This table covers 6 films that contain nickel. For each crystal it gives surface energy and mean nearest-neighbour distance. The values come from MACE-MPA-0+D3(BJ) calculations run in MACE 0.3.16.

| crystal | crystal structure | film | surface energy (J/m²) | mean nearest-neighbour distance (Å) |
|---|---|---|---|---|
| CsNiCl3(11-20) | P6_3/mmc | 7.1 Å | 0.3 | 2.5795 |
| YNiBi(110) | half-Heusler | 9.0 Å | 1.4 | 2.7232 |
| TiNiSn(110) | half-Heusler | 10.4 Å | 2.1 | 2.4961 |
| NiRuSi2(001) | P2_1 | 13.7 Å | 2.4 | 2.3555 |
| TiNiSi(110) | half-Heusler | 3.9 Å | 2.6 | 2.2572 |
| TiNiGe(001) | Pnma | 10.6 Å | 2.9 | 2.4302 |

As a rule, the mean nearest-neighbour distance is smaller in crystals whose surface energy is higher. The tendency does not hold for every pair. For YNiBi(110), the surface energy is higher than for CsNiCl3(11-20) (1.4 J/m² and 0.3 J/m²), but the mean nearest-neighbour distance is larger (2.7232 Å and 2.5795 Å). The mean nearest-neighbour distance ranges from 2.2572 Å for TiNiSi(110) to 2.7232 Å for YNiBi(110).